Density, net spin moment per atom, formation energy and volume per atom computed for crystals of space group Amm2

Below are density, net spin moment per atom, formation energy and volume per atom of 6 crystals of space group Amm2. All values were calculated with r2SCAN using VASP 6.6.1.

| crystal | density (g/cm³) | net moment per atom (μB) | formation energy (eV/atom) | volume per atom (Å³) |
|---|---|---|---|---|
| MgV2ZnO6 | 3.43 | 0.2 | -2.5582 | 13.9 |
| La2TiFeO6 | 4.05 | 0.4 | -3.0260 | 19.6 |
| InCuSn2O6 | 6.34 | 0.0 | -1.2374 | 13.4 |
| Mn5FeSi2 | 6.41 | 2.2 | -0.1734 | 12.5 |
| V5MnGa2Co8 | 8.07 | 0.9 | -0.2517 | 11.8 |
| Th2FeReB8 | 9.98 | 0.2 | -0.5486 | 11.0 |

La2TiFeO6 has the largest volume per atom in the table, 19.6 Å³, and Th2FeReB8 the smallest, 11.0 Å³. The density and the volume per atom tend to move in opposite directions across the table. La2TiFeO6 and MgV2ZnO6 go against this: La2TiFeO6 has the higher density (4.05 g/cm³ against 3.43 g/cm³), yet its volume per atom is larger, 19.6 Å³ against 13.9 Å³. La2TiFeO6 has the larger volume per atom but is still the denser of the two. The reason is its mean atomic mass: 47.75 u against 28.76 u for MgV2ZnO6. Density is mean atomic mass over volume per atom, so the heavier atoms outweigh the extra room. Averaged over the 3 crystals that contain oxygen, the volume per atom is 15.6 Å³. The remaining entries average 11.8 Å³.